Values of minimum direct gap, electron affinity and mean nearest-neighbour distance for 10 films that contain lanthanum. They were calculated in GPAW 26.7.0 with PBE.

| crystal | crystal structure | film | minimum direct gap (eV) | electron affinity (eV) | mean nearest-neighbour distance (Å) |
|---|---|---|---|---|---|
| Na2LaLuS4(010) | C2/m | 10.1 Å | 2.11 | 2.601 | 2.7163 |
| Li3LaSbP(11-20) | P3m1 | 8.9 Å | 0.90 | 2.976 | 2.6275 |
| Li3LaSeC(11-20) | P3m1 | 8.1 Å | 1.15 | 2.099 | 2.2885 |
| LaYO3(11-20) | P3m1 | 7.6 Å | 3.08 | 1.356 | 2.2212 |
| Ba2LaTaO6(010) | C2/m | 9.2 Å | 2.05 | 2.970 | 2.1695 |
| LaAuO2(11-20) | R-3m | 7.8 Å | 2.55 | 1.866 | 2.1006 |
| CaLaAlO4(100) | I4mm | 9.3 Å | 2.79 | 1.696 | 2.0347 |
| KLaTi2O6(100) | I-42m | 11.1 Å | 2.41 | 3.541 | 2.0080 |
| LaTiTaO6(11-20) | P312 | 5.3 Å | 3.31 | 3.829 | 1.9138 |
| LaTi2TaO8(100) | I-4m2 | 7.1 Å | 3.19 | 3.688 | 1.8781 |

There is a tendency here. Crystals with a larger mean nearest-neighbour distance usually have a smaller minimum direct gap. LaYO3(11-20) goes against this: its mean nearest-neighbour distance is larger than that of KLaTi2O6(100) (2.2212 Å against 2.0080 Å), yet its minimum direct gap is larger (3.08 eV against 2.41 eV). A further case runs against the trend. Na2LaLuS4(010) has a larger mean nearest-neighbour distance than Li3LaSeC(11-20) (2.7163 Å and 2.2885 Å). Even so, the minimum direct gap of Na2LaLuS4(010) is larger than that of Li3LaSeC(11-20) (2.11 eV and 1.15 eV). Mean nearest-neighbour distance ranges from 1.8781 Å for LaTi2TaO8(100) to 2.7163 Å for Na2LaLuS4(010).